For 8 crystals of space group P4_2/mmc, the minimum optical phonon frequency, lattice parameter c, formation energy and density given here were calculated with r2SCAN, using the unnamed plane-wave code.

| crystal | min. optical phonon at Γ (cm⁻¹) | c (Å) | formation energy (eV/atom) | density (g/cm³) |
|---|---|---|---|---|
| PtO | 136.04 | 5.280 | -0.40 | 13.6 |
| PtS | 108.80 | 6.111 | -0.57 | 10.1 |
| PtSe | 92.84 | 6.433 | -0.38 | 10.5 |
| ReW3 | 86.48 | 5.050 | 0.13 | 19.4 |
| PtTe | 80.60 | 6.814 | -0.31 | 10.1 |
| LiCuS | 48.79 | 5.427 | -0.83 | 4.0 |
| LiPbP | -126.55 | 7.069 | -0.20 | 5.2 |
| LiPbN | -155.08 | 6.913 | 0.19 | 7.5 |

The minimum optical phonon frequency ranges from -155.08 cm⁻¹ for LiPbN to 136.04 cm⁻¹ for PtO. For most pairs of crystals in the table, the one with the higher minimum optical phonon frequency also has the higher density.

PtS and ReW3 illustrate that the relation is not strict: PtS has the higher minimum optical phonon frequency of the two (108.80 cm⁻¹ against 86.48 cm⁻¹), yet the lower density (10.1 g/cm³ against 19.4 g/cm³). For PtO 136.04 cm⁻¹, PtS 108.80 cm⁻¹, PtSe 92.84 cm⁻¹, PtTe 80.60 cm⁻¹, which differ only by one element moving down a group of the periodic table, the minimum optical phonon frequency is smaller at each successive step. The 3 crystals that contain lithium have a mean minimum optical phonon frequency of -77.61 cm⁻¹, against 100.95 cm⁻¹ for the remaining entries. Negative entries in this table of phonon frequencies represent imaginary frequencies. Where such a value appears, the structure is not stable in the form considered.